## Calculated bulk modulus, shear modulus and volume per atom of crystals of space group P2 that contain germanium

So far I have finished 10 crystals of space group P2 that contain germanium. The table shows their bulk modulus, shear modulus and volume per atom, all calculated with SevenNet-l3i5 in SevenNet.

| crystal | bulk modulus (GPa) | shear modulus (GPa) | volume per atom (Å³) |
|---|---|---|---|
| HfSiGe2O8 | 215 | 88.2 | 9.7 |
| SiGe2PbO8 | 168 | 65.2 | 10.2 |
| ZrHfSiGeO8 | 220 | 85.5 | 10.4 |
| HfSi2GeO8 | 184 | 81.0 | 10.6 |
| SiGeSnPbO8 | 178 | 73.9 | 10.9 |
| HfGe2SnO8 | 192 | 87.8 | 11.0 |
| Hf2GeSnO8 | 178 | 71.4 | 11.6 |
| ZrHfTiGeO8 | 176 | 44.5 | 12.9 |
| TiVSi2Ge2 | 141 | 63.6 | 14.4 |
| Ti2TaSi4Ge2 | 145 | 68.8 | 15.0 |

Among these results, HfSiGe2O8 has the smallest volume per atom (9.7 Å³) and Ti2TaSi4Ge2 the largest volume per atom (15.0 Å³). I see a general tendency for a larger volume per atom to go with a lower bulk modulus. I note an exception in HfGe2SnO8 compared with SiGe2PbO8: its volume per atom is larger (11.0 Å³ versus 10.2 Å³), while its bulk modulus is higher (192 GPa versus 168 GPa). I split the table: the mean volume per atom is 14.1 Å³ for the 3 crystals that contain titanium and 10.6 Å³ for the remaining ones.